# Overview of maximum atomic spin moments in crystals that contain cobalt

This table collects 17 crystals that contain cobalt. Their maximum atomic spin moments were calculated with Quantum ESPRESSO at the PBEsol level. Mean atomic masses are taken from the formulas and are not part of the calculated output.

| crystal | structure | mean atomic mass (u) | max. spin moment of an atom (μB) |
|---|---|---|---|
| FeCoO2 | P3m1 | 36.7 | 3.48 |
| MnFeCoNi9 | P4mm | 58.2 | 3.14 |
| MnCoSb | half-Heusler | 78.5 | 3.01 |
| FeCo3Pt2 | P3m1 | 103.8 | 2.86 |
| Fe2CoPt | P-6m2 | 91.4 | 2.73 |
| MgCoF4 | Cmmm | 26.5 | 2.55 |
| Li2CoGeO4 | P2/m | 26.2 | 2.47 |
| Mn2FeCo | Immm | 56.2 | 2.23 |
| TaCo7 | P4/mmm | 74.2 | 1.92 |
| Co2NiCu2 | R3m | 60.7 | 1.70 |
| CoCu4 | R-3m | 62.6 | 1.63 |
| CoIr2Ru2 | R3m | 129.1 | 1.51 |
| Li2VCoS4 | C2/m | 31.5 | 1.40 |
| Ti3Co4 | I4/mmm | 54.2 | 1.35 |
| V2CoRuO6 | R3 | 35.8 | 1.00 |
| GaCoRe2 | Heusler | 125.3 | 0.99 |
| CdCoIrSi | P4mm | 97.9 | 0.11 |

The maximum atomic spin moment spans from 0.11 μB for CdCoIrSi up to 3.48 μB for FeCoO2. Knowing the maximum atomic spin moment of a crystal here tells you little about its mean atomic mass. For V2CoRuO6 and GaCoRe2 the maximum atomic spin moment is almost the same (1.00 μB versus 0.99 μB), yet the mean atomic mass of V2CoRuO6 is 35.8 u and that of GaCoRe2 is 125.3 u.